Defect formation energy and maximum atomic spin moment for a set of oxygen vacancies

The table lists the defect formation energy and maximum atomic spin moment of 8 oxygen vacancies, calculated with PBEsol in Quantum ESPRESSO.

```
crystal    crystal structure                                      defect  defect formation energy (eV)  max. spin moment of an atom (μB)
W3MoO12                   P4   O vacancy (site 3 of 6), cell of 31 atoms                         2.648                               0.0
Cr3WO8                  Cmmm   O vacancy (site 1 of 3), cell of 23 atoms                         4.424                               2.2
MnP2O6                 P-31m                 O vacancy, cell of 26 atoms                         5.223                               4.1
NaNO2                   Imm2                 O vacancy, cell of 31 atoms                         2.975                               0.5
ZrTiPb2O6               P4mm  O vacancy (next to 1 Ti), cell of 29 atoms                         5.085                               0.0
Cr2CoO4               spinel                 O vacancy, cell of 27 atoms                         5.020                               2.3
CoO                     R-3m                 O vacancy, cell of 27 atoms                         2.497                               2.3
HfTi2VO8                  Pm   O vacancy (site 6 of 8), cell of 23 atoms                         6.026                               0.7
```

For the O vacancy in ZrTiPb2O6 and the O vacancy in Cr2CoO4, the defect formation energy is almost the same (5.085 eV versus 5.020 eV), whereas the maximum atomic spin moment differs clearly (0.0 μB versus 2.3 μB). Defect formation energy and maximum atomic spin moment do not appear to be related in any clear way here. Here the defects are neutral, and the energies are for atoms exchanged with the pure elements.